## Calculated mean nearest-neighbour distance and minimum direct gap of films with (110) faces

For 10 films with (110) faces we tabulate the mean nearest-neighbour distance and minimum direct gap. These are computed results, obtained with PBE using VASP 6.6.1.

```
crystal,crystal structure,film,mean nearest-neighbour distance (Å),minimum direct gap (eV)
AlInSbAs(110),P222_1,8.8 Å,2.586,1.076
CsI(110),rock salt,13.9 Å,3.843,3.389
MgZnO2(110),P4/mmm,8.6 Å,2.133,2.454
Na2Se(110),antifluorite,9.7 Å,2.893,2.074
BaO(110),rock salt,6.0 Å,2.701,0.825
NbNO(110),I4_1md,4.2 Å,1.877,1.070
CaO(110),rock salt,5.1 Å,2.348,1.356
LiCuSi4N6(110),–,"9 Å, Cu at the surface",1.746,2.552
AgCl(110),rock salt,11.9 Å,2.701,1.077
Cs2GaAgF6(110),Fm-3m,6.4 Å,2.184,2.752
```

The largest minimum direct gap in the table belongs to CsI(110), at 3.389 eV, and the smallest to BaO(110), at 0.825 eV. We find no clear pattern linking the minimum direct gap to the mean nearest-neighbour distance in this set.